**Maximum zone-centre phonon frequency without LO shift, density and transverse speed of sound of crystals of space group Cm: Calculated Values**

For 7 crystals of space group Cm, the maximum zone-centre phonon frequency without LO shift, density and transverse speed of sound were calculated with MACE-MPA-0 using MACE 0.3.16, and the table gives the results.

```
crystal	max. phonon at Γ, no LO shift (cm⁻¹)	density (g/cm³)	transverse speed of sound (km/s)
Al2SiGeO7	1081	3.73	4.600
TaW2Si5Ge	372	9.99	4.005
ScNb2AlO8	871	4.01	3.828
Nb2AsP3	343	5.95	3.605
Al2GaIn3N6	698	5.74	3.455
KZrTiBiO6	814	4.51	2.518
Ga3BAs3N	605	5.14	2.162
```

At 9.99 g/cm³, the density of TaW2Si5Ge is the highest in the set, and at 3.73 g/cm³, that of Al2SiGeO7 is the lowest. In most pairs, the crystal with the higher density has the lower maximum zone-centre phonon frequency without LO shift.

TaW2Si5Ge and Nb2AsP3 run against this tendency: TaW2Si5Ge has the higher density (9.99 g/cm³ against 5.95 g/cm³), yet its maximum zone-centre phonon frequency without LO shift is higher, 372 cm⁻¹ against 343 cm⁻¹. For the rest of the table the mean density is 6.71 g/cm³, compared with 4.08 g/cm³ for the 3 crystals that contain oxygen. Whether every one of these crystals can be made is not settled by such calculations. Some are known only on paper.